# Calculated mean nearest-neighbour distance and ionisation energy of films that contain oxygen

For this exercise we computed the mean nearest-neighbour distance and ionisation energy of 13 films that contain oxygen with r2SCAN+D3(BJ), using the unnamed plane-wave code, and collected the results in the following table.

```
crystal,crystal structure,film,mean nearest-neighbour distance (Å),ionisation energy (eV)
BeO(101),P4_2/mnm,11.6 Å,1.5684,7.509
Na2Be2O3(001),P2_1/c,7.4 Å,1.7682,4.855
SrO2(100),Cmcm,12.9 Å,1.8224,4.287
GeO2(10-11),P3_121,3.4 Å,1.8413,7.325
Nb2O5(010),Pmmn,6.4 Å,1.8639,6.085
LiTaO3(11-20),R3c,7.7 Å,1.8959,7.348
ZrTiO4(100),Pmma,7.8 Å,1.9223,6.943
YTaO4(010),P2/c,16.6 Å,1.9591,7.890
Rh2O3(0001),R-3c,14.0 Å,1.9908,5.086
HfO2(001),P2_1/c,13.1 Å,2.0197,7.372
SnO2(101),rutile,10.8 Å,2.0218,7.518
ZrO2(101),P4_2/nmc,8.8 Å,2.0693,7.067
Ba2HfO4(001),I4/mmm,13.3 Å,2.2689,3.825
```

The ionisation energy and the mean nearest-neighbour distance do not appear to be related in any clear way for these crystals. The ionisation energy is highest for YTaO4(010), at 7.890 eV, and lowest for Ba2HfO4(001), at 3.825 eV. With ionisation energies of 7.509 eV and 7.372 eV, BeO(101) and HfO2(001) are practically alike in this respect, but their mean nearest-neighbour distances of 1.5684 Å and 2.0197 Å are clearly apart.